# Minimum direct gap and electron affinity across films that contain lutetium

Below you'll find minimum direct gap and electron affinity for 16 films that contain lutetium. These are calculated values. I used VASP 6.6.1 with r2SCAN.

```
crystal        crystal structure    film  minimum direct gap (eV)  electron affinity (eV)
LuInO3(0001)                 R-3   9.8 Å                    2.590                    1.31
LuF3(11-20)                P-3m1   3.9 Å                    7.345                    1.84
LuVO4(110)              I4_1/amd   5.0 Å                    3.437                    4.51
Lu2Se3(010)                 Immm   8.3 Å                    2.008                    3.74
LaLuO3(010)               P2_1/m   5.6 Å                    2.990                    1.12
LuAgSe2(001)          P2_12_12_1   6.7 Å                    2.849                    3.78
NaLuSeS(100)              I4_1md  11.2 Å                    2.639                    2.69
LuYO3(11-20)                P3m1   5.5 Å                    2.739                    1.40
LuGaO3(11-20)                R3c   8.1 Å                    3.077                    3.58
KLuS2(11-20)                R-3m   8.0 Å                    3.025                    1.90
LuPO4(110)              I4_1/amd   4.8 Å                    4.930                    2.88
La3LuO6(010)                  Cm   7.7 Å                    3.245                    0.98
CsLuS2(11-20)               R-3m   7.9 Å                    2.880                    1.53
Lu4S5O(100)                   C2  19.6 Å                    2.956                    2.92
LuScAlN3(010)               Imm2   4.5 Å                    1.467                    1.98
LuOF(0001)                  R-3m  18.6 Å                    5.388                    1.65
```

There is no clear trend between electron affinity and minimum direct gap in these crystals.